Table of calculated density of states near the Fermi level and maximum atomic spin moment: films that contain nickel

For 16 films that contain nickel, the density of states near the Fermi level and maximum atomic spin moment were calculated with r2SCAN, using the unnamed code. The results are given in the table below. Structural relaxation was done in advance with PBE, and these calculations start from the relaxed structures.

| crystal | crystal structure | film | DOS within 0.2 eV of the Fermi level (states/eV per atom) | max. spin moment of an atom (μB) |
|---|---|---|---|---|
| Ni2PtRu(100) | – | 9 Å, Ru at the surface | 1.091 | 1.701 |
| NiPt(101) | P4/mmm | 4.3 Å | 0.929 | 1.138 |
| Fe5Ni7Ru2(001) | – | 9 Å, Ru at the surface | 0.898 | 3.067 |
| Ni4Pd(10-11) | R-3m | 4.5 Å | 0.851 | 1.051 |
| Fe3CoNiPt(010) | Amm2 | 5.6 Å | 0.842 | 3.263 |
| Ni6PtGe(111) | – | 8 Å, Ge at the surface | 0.828 | 0.777 |
| NiCu3Pt2(10-10) | P-3m1 | 4.7 Å | 0.778 | 0.932 |
| Ni2AgAu(010) | C2/m | 8.3 Å | 0.747 | 0.880 |
| Fe2CoNi(100) | Imm2 | 6.2 Å | 0.705 | 3.128 |
| Fe3Ni2Sb10(001) | – | 8 Å, Ni at the surface | 0.702 | 2.300 |
| TiAl2Ni(100) | I4/mmm | 6.5 Å | 0.697 | 1.035 |
| Ni2Cu3Au(001) | – | 13 Å, Ni at the surface | 0.656 | 0.930 |
| MnAlNiSi(110) | F-43m | 8.0 Å | 0.619 | 3.568 |
| Al3Ni2Pt2Ru3(11-20) | – | 8 Å, Ru at the surface | 0.560 | 0.621 |
| Al3Co3Ni2Pt2(11-20) | – | 8 Å, Co at the surface | 0.492 | 2.049 |
| Al2CoNi(110) | – | 10 Å, Al at the surface | 0.441 | 1.073 |

The maximum atomic spin moment does not follow the density of states near the Fermi level in any clear way across this set. Fe3Ni2Sb10(001) and TiAl2Ni(100) have nearly the same density of states near the Fermi level (0.702 states/eV per atom and 0.697 states/eV per atom), yet their values of maximum atomic spin moment differ clearly: 2.300 μB and 1.035 μB. Averaged over the 4 crystals that contain iron, the maximum atomic spin moment is 2.939 μB, compared with 1.313 μB for the rest.